Here are 14 films that contain nickel. Their density of states near the Fermi level, net spin moment per atom and work function were calculated with PBE in SIESTA 5.4.2. Relaxation was done separately, with PBEsol.

```
crystal,crystal structure,film,DOS within 0.2 eV of the Fermi level (states/eV per atom),net moment per atom (μB),work function (eV)
Fe5Ni(010),Cmmm,3.9 Å,1.099,2.372,4.645
Fe3Co2Ni(100),Cmmm,3.8 Å,0.880,2.158,4.408
Fe5Ni2(100),C2/m,4.1 Å,1.097,2.151,4.267
Fe2Ni(10-11),CdI2 type,4.0 Å,1.046,2.110,4.577
Mn2Ni3Pd(100),–,"8 Å, Mn at the surface",0.864,1.726,3.275
Fe2NiPt(110),Pmmm,6.3 Å,0.815,1.715,4.875
Fe2NiSi(110),F-43m,7.9 Å,0.717,1.240,4.611
MnNi2Sn(110),Heusler,6.3 Å,0.583,1.119,4.241
CoNiPdPt(110),P4mm,3.8 Å,1.535,0.899,4.822
Ni5Pd(100),C2/m,15.1 Å,1.702,0.626,4.125
CoNiRu2(110),Pmmm,8.4 Å,1.371,0.365,4.937
Ni2Cu3(110),I4/mmm,3.5 Å,1.185,0.205,4.734
TiNi2W(110),P4/mmm,3.7 Å,1.120,0.000,3.517
CoNiSi2(110),Pmm2,6.5 Å,0.622,0.000,4.684
```

Ni5Pd(100) has the highest density of states near the Fermi level (1.702 states/eV per atom), MnNi2Sn(110) the lowest (0.583 states/eV per atom). In this set, the net spin moment per atom shows no clear trend with the density of states near the Fermi level. Averaged over the 3 crystals that contain palladium, the density of states near the Fermi level is 1.367 states/eV per atom, against 0.958 states/eV per atom for the rest. Similar density of states near the Fermi level does not mean similar net spin moment per atom: Fe5Ni(010) and TiNi2W(110) have 1.099 states/eV per atom and 1.120 states/eV per atom, but 2.372 μB and 0.000 μB.